Tin vacancies in crystals that contain oxygen and their calculated maximum atomic spin moment and maximum shift of a host atom

Listed below are 11 tin vacancies in crystals that contain oxygen together with their maximum atomic spin moment and maximum shift of a host atom. These quantities were computed at the PBEsol level, and the unnamed code was used for all calculations.

| crystal | crystal structure | defect | max. spin moment of an atom (μB) | max. shift of a host atom (Å) |
|---|---|---|---|---|
| GeSn3O8 | Cmmm | Sn vacancy (site 1 of 2), cell of 47 atoms | 0.45 | 0.18 |
| BaSnO3 | cubic perovskite | Sn vacancy, cell of 34 atoms | 0.37 | 0.20 |
| Hf2SiSnO8 | I-4m2 | Sn vacancy, cell of 47 atoms | 0.66 | 0.21 |
| Ba2TiSnO6 | Amm2 | Sn vacancy, cell of 39 atoms | 0.30 | 0.22 |
| SiGeSn2O8 | P2 | Sn vacancy (site 1 of 2), cell of 47 atoms | 0.40 | 0.22 |
| Sn3PbO4 | – | Sn vacancy (site 1 of 2), sheet, cell of 31 atoms | 0.10 | 0.36 |
| Mg2GeSnO6 | R3 | Sn vacancy, cell of 39 atoms | 0.51 | 0.39 |
| Na4SnO4 | P-1 | Sn vacancy, cell of 35 atoms | 0.89 | 0.44 |
| HfSnO4 | Cm | Sn vacancy (site 2 of 2), cell of 35 atoms | 0.87 | 0.74 |
| HfSn3O8 | C222 | Sn vacancy (site 1 of 2), cell of 35 atoms | 0.55 | 0.81 |
| SnSiO4 | P2 | Sn vacancy (site 1 of 2), cell of 35 atoms | 0.26 | 0.98 |

Within this set, the maximum shift of a host atom and the maximum atomic spin moment appear to be unrelated. The largest maximum shift of a host atom in the table is found for the Sn vacancy in SnSiO4 (0.98 Å), and the smallest for the Sn vacancy in GeSn3O8 (0.18 Å).